Using HSE06+D3(BJ) in the unnamed code, we calculated the minimum direct gaps of 10 crystals that contain nitrogen, and the results are listed below. The structures used here had been relaxed beforehand with a different method, PBE. Mean atomic mass needs no calculation of the crystal. It is fixed by the formula.

```
crystal,structure,minimum direct gap (eV),mean atomic mass (u)
Si3N4,P6_3/m,5.9,20.04
ScInN2,R-3m,3.4,46.95
ScAlN2,R-3m,2.7,24.99
YSc2InN4,R3m,2.7,43.71
YSc2GaN4,R3m,2.6,38.07
Y2Sc3AlN6,C2/m,2.2,35.31
Sc4AlInN6,C2/m,2.1,33.81
ScN,rock salt,2.0,29.48
YSc4AlN6,C2/m,1.7,31.65
MgZnIN,R3m,0.2,57.65
```

Of all entries, Si3N4 has the largest minimum direct gap at 5.9 eV, and MgZnIN has the smallest minimum direct gap at 0.2 eV. Knowing the minimum direct gap of a crystal in this set tells you little about its mean atomic mass.